**Surface energy and mean nearest-neighbour distance across films with (101) faces**

The table lists surface energy and mean nearest-neighbour distance for 16 films with (101) faces, all computed with MACE-MPA-0 in MACE 0.3.16.

| crystal | crystal structure | film | surface energy (J/m²) | mean nearest-neighbour distance (Å) |
|---|---|---|---|---|
| AgAu(101) | P4/mmm | 14.4 Å | 0.7 | 2.93 |
| PdPb2(101) | I4/mcm | 6.8 Å | 0.5 | 2.85 |
| Hf2Ge(101) | I4/mcm | 8.2 Å | 1.8 | 2.76 |
| CrSb2(101) | I4/mcm | 8.6 Å | 0.5 | 2.75 |
| Nb2WMo2(101) | I4/mmm | 9.4 Å | 2.9 | 2.68 |
| NiW(101) | P4/mmm | 10.8 Å | 2.5 | 2.61 |
| ScGa4Mo2(101) | I4/mmm | 12.3 Å | 1.4 | 2.61 |
| Ta2Si(101) | I4/mcm | 5.8 Å | 2.6 | 2.59 |
| Zr2Fe(101) | I4/mcm | 8.3 Å | 1.8 | 2.57 |
| SrFe2As2(101) | I4/mmm | 7.5 Å | 1.0 | 2.52 |
| FeNi(101) | P4/mmm | 12.3 Å | 2.3 | 2.48 |
| LaRu2P2(101) | I4/mmm | 3.8 Å | 1.4 | 2.44 |
| Y2BiO2(101) | I4/mmm | 3.7 Å | 0.6 | 2.36 |
| Bi2SeO2(101) | I4/mmm | 3.7 Å | 0.3 | 2.32 |
| Co2B(101) | I4/mcm | 8.1 Å | 2.7 | 2.07 |
| GeO2(101) | P4_12_12 | 8.2 Å | 0.6 | 1.78 |

The mean nearest-neighbour distance says little about the surface energy here. At 2.9 J/m², the surface energy of Nb2WMo2(101) is the highest here. The surface energy of Bi2SeO2(101), 0.3 J/m², is the lowest.